### Density of states near the Fermi level and defect formation energy for a set of niobium interstitials

The table below lists the density of states near the Fermi level and defect formation energy of 7 niobium interstitials, as calculated with PBE in Quantum ESPRESSO.

| crystal | crystal structure | defect | DOS within 0.4 eV of the Fermi level (states/eV per atom) | defect formation energy (eV) |
|---|---|---|---|---|
| Nb5Si3 | P6_3/mcm | Nb interstitial, cell of 33 atoms | 0.599 | 3.750 |
| TaNb3C4 | P-6m2 | Nb interstitial, cell of 33 atoms | 0.402 | 4.294 |
| Nb2AlC | P6_3/mmc | Nb interstitial, cell of 33 atoms | 0.406 | 3.060 |
| Nb3S4 | P6_3/m | Nb interstitial, cell of 29 atoms | 0.432 | 2.151 |
| Ti3NbAl2C2 | P3m1 | Nb interstitial, cell of 33 atoms | 0.477 | 3.792 |
| NbSi3C4 | P3m1 | Nb interstitial, cell of 33 atoms | 0.215 | 4.531 |
| YNbSi4 | Amm2 | Nb interstitial, cell of 31 atoms | 0.378 | 1.627 |

The defect formation energy ranges from 1.627 eV for the Nb interstitial in YNbSi4 to 4.531 eV for the Nb interstitial in NbSi3C4. No clear tendency links the defect formation energy with the density of states near the Fermi level in this set of crystals. Here the defects are neutral, and the atoms added or removed are exchanged with the pure elements.